Table of density, mean nearest-neighbour distance and band gap for crystals that contain scandium

Here are 15 crystals that contain scandium with their density, mean nearest-neighbour distance and band gap. The values come from r2SCAN+D3(BJ)-ATM calculations run in the unnamed code.

```
crystal                density (g/cm³)  mean nearest-neighbour distance (Å)  band gap (eV)
Y2ScInN4 (C2/m)                    6.2                               2.3289           1.33
ScInN2 (P4/mmm)                    6.5                               2.2795           1.06
Sc2C (I4_1/amd)                    3.3                               2.2592           0.00
Sc2N (I4_1/amd)                    3.6                               2.2274           0.00
Sc7InN8 (C2/m)                     4.9                               2.2250           0.83
Sc2O (I4_1/amd)                    3.8                               2.1848           0.00
Sc3AlN4 (R-3m)                     4.3                               2.1787           0.61
ScAlIn2N4 (Fmmm)                   6.6                               2.1698           1.66
LaScO3 (Pnma)                      5.8                               2.1521           4.51
Sc6TeO12 (R-3)                     4.6                               1.9919           4.35
ScTaO4 (P2/c)                      6.9                               1.9495           4.69
ScAlO3 (R3c)                       4.1                               1.9064           5.27
Sc3Al3Ga2In3BN12 (P3)              5.0                               1.9023           1.65
Sc3Al3Ga5BN12 (P31m)               4.6                               1.8698           2.76
ScAlGa2O6 (Cm)                     4.8                               1.8649           4.05
```

Band gap and mean nearest-neighbour distance tend to move in opposite directions here. The crystals with a larger band gap mostly show a smaller mean nearest-neighbour distance. This does not hold for Y2ScInN4 and Sc2O, though: the band gap of Y2ScInN4 is larger (1.33 eV compared with 0.00 eV), yet its mean nearest-neighbour distance is larger than that of Sc2O (2.3289 Å compared with 2.1848 Å). The mean nearest-neighbour distance runs from 1.8649 Å for ScAlGa2O6 up to 2.3289 Å for Y2ScInN4.